The table holds defect formation energy and outward shift of the neighbours for 13 point defects in crystals that contain aluminium. The values come from PBEsol calculations run in VASP.

\begin{tabular}{lrrrr}
\hline
crystal & crystal structure & defect & defect formation energy (eV) & mean outward shift of neighbours (Å) \\
\hline
InAlN2 & P3m1 & Al-on-In antisite, cell of 36 atoms & -3.237 & -0.20 \\
AlAg & WC type & Ag vacancy, cell of 35 atoms & 0.328 & -0.06 \\
Al5Ag2 & R-3m & Al vacancy (site 1 of 3), cell of 27 atoms & 0.850 & -0.03 \\
TaMnAl10 & P312 & Al vacancy (site 2 of 5), cell of 35 atoms & 1.490 & -0.02 \\
YAl2GaN4 & P-42m & Y vacancy, cell of 31 atoms & 8.010 & 0.00 \\
Al4CoCu & P4/mmm & Al-on-Cu antisite, cell of 24 atoms & 1.086 & 0.03 \\
NbAl2Ru3 & Cmmm & Nb-on-Ru antisite (14-fold site), cell of 24 atoms & 1.493 & 0.03 \\
TiNbAl6 & Cmmm & Al-on-Ti antisite, cell of 32 atoms & 2.542 & 0.04 \\
Al4GaN5 & R3m & Ga-on-Al antisite (site 4 of 4), cell of 40 atoms & 1.754 & 0.04 \\
GaAlN2 & P4/mmm & Ga vacancy, +0.8\% biaxial strain in the (001) plane, cell of 31 atoms & 4.584 & 0.09 \\
AlGaIn2O6 & R3 & In-on-Al antisite, cell of 40 atoms & 3.877 & 0.17 \\
Al2B3PN4 & Cm & N vacancy (next to 4 B), cell of 29 atoms & 4.684 & 0.22 \\
ScAlN2 & P3m1 & Al vacancy, cell of 35 atoms & 8.844 & 0.31 \\
\hline
\end{tabular}

On the whole, sorting by defect formation energy also sorts by outward shift of the neighbours, with some departures. The Y vacancy in YAl2GaN4 goes against this: its defect formation energy is higher than that of the Al-on-Ti antisite in TiNbAl6 (8.010 eV against 2.542 eV), yet its outward shift of the neighbours is smaller (0.00 Å against 0.04 Å). The energies are for neutral defects, with the pure elements as the source and sink of atoms.